What follows is a table of formation energy, lattice parameter c and band gap for 8 crystals of space group P4mm that contain fluorine, computed with PBEsol in VASP.

```
crystal	formation energy (eV/atom)	c (Å)	band gap (eV)
Ba2BrClF2	-3.279	7.2929	4.9
YbZrS2F2	-2.767	6.5910	0.0
EuZrS2F2	-2.651	6.8833	0.0
BaZrS2F2	-2.496	7.3401	0.2
BaSrCu2S2F2	-2.117	8.7649	1.7
Sr2Cu2SeSF2	-2.094	8.6714	1.5
ZrPbS2F2	-2.026	7.4406	1.6
Sr2Au2SeSF2	-1.919	8.9593	0.3
```

On the whole, the formation energy goes up with the lattice parameter c: where the lattice parameter c is larger, the formation energy is mostly higher too. Compare BaSrCu2S2F2 with ZrPbS2F2: the lattice parameter c is 8.7649 Å for BaSrCu2S2F2 and 7.4406 Å for ZrPbS2F2, so BaSrCu2S2F2 has the larger lattice parameter c. Even so, its formation energy of −2.117 eV/atom is lower than the −2.026 eV/atom of ZrPbS2F2. A similar lattice parameter c does not guarantee a similar formation energy. Ba2BrClF2 and BaZrS2F2 sit at 7.2929 Å and 7.3401 Å, yet their formation energy values are −3.279 eV/atom and −2.496 eV/atom. Among the 3 crystals that contain strontium, the lattice parameter c averages 8.7985 Å, while the other crystals average 7.1096 Å.